### Overview of minimum direct gap, density, effective electron mass and volume per atom in crystals of three elements

The table lists the minimum direct gap, density, effective electron mass and volume per atom of 6 crystals of three elements, calculated with HISS in the unnamed code.

```
crystal,structure,minimum direct gap (eV),density (g/cm³),electron mass (mₑ),volume per atom (Å³)
GaIn6As7,R3,0.92,5.63,0.05,27.031
AlIn6Sb7,R3,1.00,5.55,0.05,33.519
GaIn6P7,R3,2.05,4.75,0.11,24.383
In6BSb7,R3,0.91,5.89,0.05,31.274
GaIn6Sb7,R3,0.76,5.72,0.04,33.432
TiSiC2,P-4m2,2.25,3.60,0.53,11.525
```

In general, a larger minimum direct gap goes with a larger effective electron mass in this table. The 3 crystals that contain antimony have a mean effective electron mass of 0.05 mₑ, against 0.23 mₑ for the others.

The effective electron mass decreases monotonically along the group series GaIn6P7 0.11 mₑ, GaIn6As7 0.05 mₑ, GaIn6Sb7 0.04 mₑ. TiSiC2 shows the largest effective electron mass in the table (0.53 mₑ). The smallest effective electron mass belongs to GaIn6Sb7 (0.04 mₑ).